Films that contain barium: mean nearest-neighbour distance and band gap

The table lists 7 films that contain barium. For each one it gives the mean nearest-neighbour distance and band gap. All values were calculated with r2SCAN in the unnamed plane-wave code.

```
crystal            crystal structure                     film  mean nearest-neighbour distance (Å)  band gap (eV)
Ba2YNbO6(110)                  Fm-3m                   12.0 Å                               2.1558          2.971
BaSb2O6(11-20)                 P-31m                    8.1 Å                               2.0147          2.794
BaO(001)                   rock salt                    8.2 Å                               2.6854          2.417
BaAgBi(11-20)               P6_3/mmc                    4.9 Å                               2.9779          1.012
BaSi(100)                       Cmcm                   12.3 Å                               2.9285          0.000
Ba2Sr7(10-11)                  P-3m1                   10.5 Å                               4.1048          0.000
Ba6Pd5Pb4O15(100)                  –  10 Å, Pb at the surface                               2.1870          0.000
```

The mean nearest-neighbour distance is largest for Ba2Sr7(10-11) (4.1048 Å) and smallest for BaSb2O6(11-20) (2.0147 Å). Crystals with a larger mean nearest-neighbour distance tend to have a smaller band gap. Not all crystals follow it. BaAgBi(11-20) has a larger mean nearest-neighbour distance than Ba6Pd5Pb4O15(100), 2.9779 Å versus 2.1870 Å. Its band gap, however, is larger: 1.012 eV versus 0.000 eV. Ba2YNbO6(110) and Ba6Pd5Pb4O15(100) have almost the same mean nearest-neighbour distance, 2.1558 Å and 2.1870 Å. Their band gap differs clearly: 2.971 eV for Ba2YNbO6(110), 0.000 eV for Ba6Pd5Pb4O15(100).